### Band gaps in a set of crystals that contain aluminium

For this report, the band gaps of 10 crystals that contain aluminium were calculated with HSE06@PBE using GPAW 26.7.0, and the results are collected in the following table. All calculations were done on structures that had previously been relaxed with r2SCAN. While the other values come from the calculations, the mean atomic mass is fixed by the formula of each crystal.

| crystal | structure | band gap (eV) | mean atomic mass (u) |
|---|---|---|---|
| AlIn2BP4 | Cm | 0.890 | 48.92 |
| AlGa2Sb2As | C222_1 | 1.011 | 80.81 |
| Al2Ga3Sb5 | Imm2 | 1.137 | 87.19 |
| AlIn3N4 | Pc | 1.407 | 53.43 |
| GaAlAs2 | Pmn2_1 | 1.959 | 61.64 |
| AlGaIn2P4 | P-4m2 | 2.054 | 56.28 |
| Al2GaInP4 | Cm | 2.169 | 45.30 |
| AlBN2 | Cm | 3.662 | 16.45 |
| TaAlO4 | I4_1md | 4.600 | 45.32 |
| Al2O3 | R-3c | 8.125 | 20.39 |

The two ends of the range of band gap are Al2O3, with the largest band gap of 8.125 eV, and AlIn2BP4, with the smallest band gap of 0.890 eV. There is a tendency in the table for a larger band gap to go together with a lower mean atomic mass, even if not every crystal fits it.

An example that breaks the trend is GaAlAs2, whose band gap of 1.959 eV is larger than the 0.890 eV of AlIn2BP4, but whose mean atomic mass of 61.64 u is higher than the 48.92 u of AlIn2BP4. The mean band gap of the other crystals is 3.737 eV, while the 5 that contain gallium reach a mean of 1.666 eV. This type of calculation does not reveal whether each of these crystals can be made, and some of them have only been proposed on paper.